Crystals that contain germanium: band gaps

Using the unnamed code with HSE06, the band gaps were calculated for 13 crystals that contain germanium. The table shows the results. Before these calculations, the structures had been relaxed with another method, r2SCAN. Only the formula is needed for the mean atomic mass, so it does not depend on the calculations.

| crystal | structure | band gap (eV) | mean atomic mass (u) |
|---|---|---|---|
| WSiGe | F222 | 0.00 | 94.9 |
| WMoSi2Ge2 | Cmmm | 0.00 | 80.2 |
| SiGeC | C2/m | 0.00 | 37.6 |
| BaIrGe | P4/nmm | 0.00 | 134.1 |
| Si3Ge3SnC | Amm2 | 0.24 | 54.1 |
| Si2GeSn | R3m | 0.51 | 61.9 |
| SiGe3 | P-3m1 | 0.77 | 61.5 |
| Cu2GePbS4 | I-4 | 1.41 | 66.9 |
| In2Ge3O6 | I4/mmm | 1.73 | 49.4 |
| SiGeSnN4 | Pm | 3.18 | 39.4 |
| TiGeO4 | Pmn2_1 | 3.32 | 30.7 |
| Ge2N2O | Cmc2_1 | 4.43 | 37.9 |
| SrAl2Ge2O8 | P-3 | 5.73 | 31.9 |

- Averaged over the 4 crystals that contain oxygen, the band gap is 3.80 eV, compared with 0.68 eV for the rest.
- On the whole, the mean atomic mass is lower where the band gap is larger.
- Against this tendency, Cu2GePbS4 has a larger band gap than SiGeC (1.41 eV against 0.00 eV) and still a higher mean atomic mass (66.9 u against 37.6 u).